Worked example: volume per atom and density of crystals of space group P3m1 that contain carbon

For this exercise we calculated the volume per atom and density of 9 crystals of space group P3m1 that contain carbon with LDA, using SIESTA 5.4.2, and collected the results in the table. The column with the mean atomic mass comes straight from the formula, not from the calculations.

```
crystal      mean atomic mass (u)  volume per atom (Å³)  density (g/cm³)
ZrTaAlC                        78                15.132             8.54
ZrGeSnC                        74                19.655             6.22
GeSn3C2                        75                19.568             6.40
Ti3Al2W3C4                     66                11.820             9.33
ZrNb5CN5                       53                10.644             8.29
Si4Ge3Sn2C3                    50                16.721             5.00
TiNb2CN2                       46                10.210             7.42
TiMo3CN3                       49                 9.717             8.33
Ge2SnC3                        50                13.471             6.16
```

Crystals with a higher mean atomic mass mostly have a larger volume per atom as well, although this is a tendency rather than a strict rule. The tendency does not hold for Ti3Al2W3C4 and Si4Ge3Sn2C3. The mean atomic mass of Ti3Al2W3C4 is higher, 66 u against 50 u, but its volume per atom, 11.820 Å³, is smaller than that of Si4Ge3Sn2C3, 16.721 Å³.

ZrTaAlC and ZrGeSnC likewise do not follow the pattern, because ZrTaAlC combines the higher mean atomic mass (78 u versus 74 u) with a volume per atom that is smaller (15.132 Å³ versus 19.655 Å³). Averaged over the 3 crystals that contain nitrogen, the volume per atom is 10.190 Å³. For the remaining crystals the average is 16.061 Å³. The volume per atom is largest for ZrGeSnC, at 19.655 Å³, and smallest for TiMo3CN3, at 9.717 Å³.